## The elastic constant C44 and volume per atom of some crystals that contain lead

This table covers 10 crystals that contain lead. For each one it gives the elastic constant C44 and volume per atom. We calculated these with PET-OMat-S, using UPET.

```
crystal     structure  C44 (GPa)  volume per atom (Å³)
Pb2TeS           R-3m       34.7                 31.02
CaSnPbCl6        P312       15.7                 30.96
Ge3Pb          P6_3mc       22.3                 28.66
Ge13Pb3          P3m1       22.6                 27.44
ScTaPd2Pb2        R3m       34.0                 21.98
CoPb2          I4/mcm       17.5                 21.79
Sc3PbB          Pm-3m       60.9                 20.55
Sc3PbC          Pm-3m       71.1                 19.00
Ge4PbC5           R3m      102.1                 13.45
Si2PbC3        P6_3mc       86.2                 12.99
```

The elastic constant C44 and the volume per atom tend to move in opposite directions. A crystal with a higher elastic constant C44 usually has a smaller volume per atom. The trend does not hold for Pb2TeS and CoPb2. Pb2TeS has an elastic constant C44 of 34.7 GPa and CoPb2 one of 17.5 GPa. Still, the volume per atom of Pb2TeS is larger: 31.02 Å³ against 21.79 Å³.

The mean elastic constant C44 is 86.5 GPa for the 3 crystals that contain carbon. It is 29.7 GPa for the other crystals. The highest elastic constant C44 belongs to Ge4PbC5, with 102.1 GPa. The lowest elastic constant C44 belongs to CaSnPbCl6, with 15.7 GPa.